Listed below are 17 crystals of two elements with their formation energy, elastic constant C44 and Debye temperature. These are calculated values, obtained with PBEsol in GPAW. The mean atomic mass is simply derived from the formula and is not a calculated result.

| crystal | formation energy (eV/atom) | C44 (GPa) | elastic Debye temperature (K) | mean atomic mass (u) |
|---|---|---|---|---|
| TaSe4 (P4/mcc) | -0.549 | 27 | 262.18 | 99 |
| Ga2Te5 (I4/m) | -0.222 | 18 | 190.01 | 111 |
| LiZn (Fd-3m) | -0.185 | 51 | 361.50 | 36 |
| Li5Zr2 (R-3m) | 0.398 | 12 | 275.37 | 31 |
| ZrHg3 (Cu3Au type) | -0.206 | 51 | 186.99 | 173 |
| Li3Ag (P6_3/mmc) | -0.121 | 13 | 270.30 | 32 |
| Ga12Mo (Im-3) | -0.096 | 44 | 328.45 | 72 |
| Si9Ge (I-4) | 0.005 | 72 | 575.44 | 33 |
| KF (rock salt) | -2.712 | 14 | 331.93 | 29 |
| GePb (wurtzite) | 0.290 | 18 | 174.52 | 140 |
| AlIr (CsCl type) | -0.906 | 139 | 376.77 | 110 |
| NaH (rock salt) | -0.215 | 23 | 516.26 | 12 |
| InAs (wurtzite) | -0.197 | 21 | 235.35 | 95 |
| YIn3 (Cu3Au type) | -0.505 | 33 | 234.65 | 108 |
| Co3Au (Cu3Au type) | 0.187 | 145 | 427.18 | 93 |
| ZrRu (CsCl type) | -0.641 | 68 | 388.35 | 96 |
| ScN (rock salt) | -2.084 | 171 | 912.22 | 29 |

The highest Debye temperature belongs to ScN (912.22 K), and the lowest Debye temperature to GePb (174.52 K). Crystals with a higher Debye temperature tend, on the whole, to have a lower mean atomic mass. An exception can be seen in ZrRu, whose Debye temperature (388.35 K) is higher than that of Li3Ag (270.30 K), while its mean atomic mass (96 u) is higher than that of Li3Ag (32 u).